## Minimum direct gap, surface energy and ionisation energy of films with (100) faces from calculation

The table below collects the calculated minimum direct gap, surface energy and ionisation energy of 13 films with (100) faces, obtained with PBEsol in GPAW 26.7.0.

```json
[
  {"crystal": "TiO2(100)", "crystal structure": "rutile", "film": "6.9 Å", "minimum direct gap (eV)": 2.153, "surface energy (J/m²)": 0.9, "ionisation energy (eV)": 7.82},
  {"crystal": "Al2O3(100)", "crystal structure": "C2/m", "film": "11.5 Å", "minimum direct gap (eV)": 4.531, "surface energy (J/m²)": 0.7, "ionisation energy (eV)": 6.97},
  {"crystal": "Cd3Br4F2(100)", "crystal structure": "I4/mmm", "film": "4.0 Å", "minimum direct gap (eV)": 1.689, "surface energy (J/m²)": 0.2, "ionisation energy (eV)": 6.39},
  {"crystal": "CdHgS2(100)", "crystal structure": "Pmn2_1", "film": "6.2 Å", "minimum direct gap (eV)": 1.677, "surface energy (J/m²)": 0.3, "ionisation energy (eV)": 5.95},
  {"crystal": "MgHg2SeS2(100)", "crystal structure": "I-4m2", "film": "6.3 Å", "minimum direct gap (eV)": 1.081, "surface energy (J/m²)": 0.4, "ionisation energy (eV)": 5.45},
  {"crystal": "NaNO2(100)", "crystal structure": "Imm2", "film": "5.3 Å", "minimum direct gap (eV)": 2.367, "surface energy (J/m²)": 0.2, "ionisation energy (eV)": 5.26},
  {"crystal": "ScBSe3(100)", "crystal structure": "I-4m2", "film": "3.6 Å", "minimum direct gap (eV)": 0.445, "surface energy (J/m²)": 0.5, "ionisation energy (eV)": 5.13},
  {"crystal": "BaSeS3(100)", "crystal structure": "P2_1/m", "film": "16.3 Å", "minimum direct gap (eV)": 1.065, "surface energy (J/m²)": 0.3, "ionisation energy (eV)": 4.78},
  {"crystal": "ZrHfO4(100)", "crystal structure": "Pmmn", "film": "5.4 Å", "minimum direct gap (eV)": 2.524, "surface energy (J/m²)": 1.8, "ionisation energy (eV)": 4.69},
  {"crystal": "Ge2Sb2Te5(100)", "crystal structure": "P-1", "film": "10.2 Å", "minimum direct gap (eV)": 0.428, "surface energy (J/m²)": 0.2, "ionisation energy (eV)": 4.52},
  {"crystal": "Rb2S3(100)", "crystal structure": "Cmc2_1", "film": "14.7 Å", "minimum direct gap (eV)": 1.325, "surface energy (J/m²)": 0.2, "ionisation energy (eV)": 4.51},
  {"crystal": "YSc2InN4(100)", "crystal structure": "I-4m2", "film": "6.9 Å", "minimum direct gap (eV)": 0.880, "surface energy (J/m²)": 1.1, "ionisation energy (eV)": 3.77},
  {"crystal": "BaSrBi(100)", "crystal structure": "Imm2", "film": "5.1 Å", "minimum direct gap (eV)": 0.298, "surface energy (J/m²)": 0.3, "ionisation energy (eV)": 2.21}
]
```

Where the minimum direct gap is larger, the ionisation energy is usually higher too. One exception is ZrHfO4(100): its minimum direct gap is larger than that of CdHgS2(100) (2.524 eV against 1.677 eV), yet its ionisation energy, 4.69 eV, is lower than that of CdHgS2(100), 5.95 eV. Between BaSrBi(100) and TiO2(100) lies the full spread in ionisation energy, from 2.21 eV to 7.82 eV.